Listed below are the mean nearest-neighbour distance and maximum zone-centre phonon frequency without LO shift of 7 crystals of space group Amm2 that contain tin. None of the values is taken from experiment: each was calculated with GFN1-xTB, with tblite used for the runs.

| crystal | mean nearest-neighbour distance (Å) | max. phonon at Γ, no LO shift (cm⁻¹) |
|---|---|---|
| Ge4Sn3Pb | 2.66 | 219.26 |
| GeSnC14 | 1.62 | 1234.56 |
| Si3SnC4 | 1.93 | 812.32 |
| Si7Sn | 2.43 | 459.34 |
| Si5Sn3 | 2.46 | 465.87 |
| Ge7Sn | 2.50 | 239.66 |
| Si5Sn | 2.43 | 482.86 |

- Of the crystals listed, Ge4Sn3Pb has the largest mean nearest-neighbour distance (2.66 Å), while GeSnC14 has the smallest mean nearest-neighbour distance (1.62 Å).
- If the crystals are compared pairwise, the one with the higher maximum zone-centre phonon frequency without LO shift mostly has the smaller mean nearest-neighbour distance.
- The trend does not hold for Si5Sn3 and Si7Sn: although Si5Sn3 has the higher maximum zone-centre phonon frequency without LO shift of the two (465.87 cm⁻¹ against 459.34 cm⁻¹), its mean nearest-neighbour distance of 2.46 Å is larger than the 2.43 Å of Si7Sn.